## Results for point defects in crystals that contain nitrogen: maximum atomic spin moment and maximum gap near the Fermi level

The values below were calculated, not measured. They cover maximum atomic spin moment and maximum gap near the Fermi level for 8 point defects in crystals that contain nitrogen and were obtained with PBEsol in CP2K. These calculations used structures relaxed previously with r2SCAN.

| crystal | crystal structure | defect | max. spin moment of an atom (μB) | max. gap near the Fermi level (eV) |
|---|---|---|---|---|
| Mg3WN4 | Pmn2_1 | Ta-doped, cell of 32 atoms | 0.2 | 3.4 |
| GaAlN2 | P3m1 | Pb-doped, cell of 36 atoms | 0.3 | 1.6 |
| AlN | zinc blende | Ni-doped, cell of 54 atoms | 1.7 | 1.4 |
| Ca3LiMgB3N6 | R-3m | C-doped, cell of 28 atoms | 0.6 | 1.4 |
| YGa2InN4 | I-4 | Ca-doped, cell of 32 atoms | 0.2 | 1.0 |
| HfSi2Ge2SnN8 | P1 | Ge vacancy (site 1 of 2), cell of 27 atoms | 0.6 | 0.9 |
| ZrSi4GeN8 | I-4 | N vacancy (next to 2 Si), cell of 27 atoms | 0.3 | 0.8 |
| Sr2ZnN2 | I4/mmm | Bi-doped, cell of 25 atoms | 0.5 | 0.5 |

In this set, maximum atomic spin moment and maximum gap near the Fermi level appeared unrelated. In maximum gap near the Fermi level, the table spanned 0.5 eV (Bi-doped Sr2ZnN2) to 3.4 eV (Ta-doped Mg3WN4).